**Mean nearest-neighbour distance, lattice parameter c and effective electron mass of crystals of space group R3c that contain oxygen**

The mean nearest-neighbour distance, lattice parameter c and effective electron mass tabulated here were calculated for 6 crystals of space group R3c that contain oxygen. The calculations used LDA and were run in SIESTA.

| crystal | mean nearest-neighbour distance (Å) | c (Å) | electron mass (mₑ) |
|---|---|---|---|
| NaNbO3 | 1.9942 | 13.554 | 0.69 |
| CrSbO3 | 1.9940 | 13.137 | 0.52 |
| NaBiO3 | 2.1380 | 14.196 | 0.51 |
| LiBiO3 | 2.0140 | 14.086 | 0.50 |
| ZrCdO3 | 2.0742 | 14.307 | 0.42 |
| ScInO3 | 2.0564 | 14.251 | 0.40 |

As a rule, though not without exceptions, the crystals with a larger lattice parameter c are also those with a larger mean nearest-neighbour distance. ZrCdO3 and NaBiO3 illustrate an exception: the lattice parameter c of ZrCdO3 (14.307 Å) is larger than that of NaBiO3 (14.196 Å), but the mean nearest-neighbour distance of ZrCdO3 (2.0742 Å) is smaller than that of NaBiO3 (2.1380 Å).